For 13 films that contain scandium, the minimum direct gap, ionisation energy and electron affinity were calculated with PBE, using CP2K 2026.2, and are collected in the table below. The crystal structures were relaxed beforehand with PBEsol.

\begin{tabular}{lrrrrr}
\hline
crystal & crystal structure & film & minimum direct gap (eV) & ionisation energy (eV) & electron affinity (eV) \\
\hline
CaSc2ZrO6(010) & P2\_1/c & 5.1 Å & 3.46 & 5.16 & 1.717 \\
ScAgS2(11-20) & R3m & 3.7 Å & 2.11 & 5.90 & 3.904 \\
YScAl2N4(11-20) & R-3m & 7.8 Å & 1.01 & 3.39 & 2.610 \\
Sc2TaNbO8(001) & Immm & 10.3 Å & 2.13 & 7.00 & 4.868 \\
Sc4AlInN6(010) & C2/m & 14.1 Å & 0.55 & 3.41 & 2.862 \\
YSc3InN5(010) & Imm2 & 9.2 Å & 0.82 & 3.77 & 2.982 \\
YSc2InN4(100) & I-4m2 & 11.6 Å & 1.01 & 3.73 & 2.713 \\
ScAlGaN3(11-20) & P3m1 & 9.7 Å & 1.95 & 4.54 & 2.593 \\
ScN(001) & rock salt & 4.5 Å & 0.47 & 3.30 & 2.827 \\
YSc2In2N5(010) & Immm & 7.0 Å & 0.81 & 3.97 & 3.153 \\
Sc2GaN3(10-10) & P-3m1 & 8.1 Å & 0.94 & 4.21 & 3.385 \\
ScInSe3(11-20) & P6\_3/mmc & 6.5 Å & 0.77 & 5.21 & 4.435 \\
ScNbO4(100) & Pmn2\_1 & 8.5 Å & 2.56 & 5.77 & 3.210 \\
\hline
\end{tabular}

Crystals with a higher ionisation energy tend to have a larger minimum direct gap as well, though not without exception. An exception can be seen in ScInSe3(11-20) and YScAl2N4(11-20). With an ionisation energy of 5.21 eV against 3.39 eV, ScInSe3(11-20) has the higher ionisation energy, and still its minimum direct gap is smaller: 0.77 eV against 1.01 eV for YScAl2N4(11-20).